### Calculated density of states near the Fermi level and defect formation energy, nitrogen interstitials

This table holds density of states near the Fermi level and defect formation energy of 7 nitrogen interstitials. None of it is measured. I calculated everything with PBEsol in the unnamed plane-wave code.

| crystal | crystal structure | defect | DOS within 0.4 eV of the Fermi level (states/eV per atom) | defect formation energy (eV) |
|---|---|---|---|---|
| ScNi2 | cubic Laves | N interstitial, cell of 25 atoms | 0.7 | -0.084 |
| Hf4BN3 | Pm-3m | N interstitial, cell of 33 atoms | 0.2 | 1.807 |
| Ti5Ge3 | P6_3/mcm | N interstitial, cell of 33 atoms | 0.7 | -4.120 |
| PdGe | Pnma | N interstitial, cell of 33 atoms | 0.3 | 2.534 |
| TiAl6Mo | C2/m | N interstitial, cell of 25 atoms | 0.4 | 0.011 |
| CoSi2 | fluorite | N interstitial, cell of 49 atoms | 0.3 | 1.774 |
| Th3Al2 | P4/mbm | N interstitial, cell of 31 atoms | 1.0 | -2.414 |

The density of states near the Fermi level is highest for the N interstitial in Th3Al2, with 1.0 states/eV per atom, and lowest for the N interstitial in Hf4BN3, with 0.2 states/eV per atom. Crystals with a higher defect formation energy mostly have a lower density of states near the Fermi level. One exception: the N interstitial in PdGe has a higher defect formation energy than the N interstitial in Hf4BN3, 2.534 eV against 1.807 eV, but its density of states near the Fermi level is higher, 0.3 states/eV per atom against 0.2 states/eV per atom. Neutral defects only. Each energy is for atoms exchanged with the pure elements.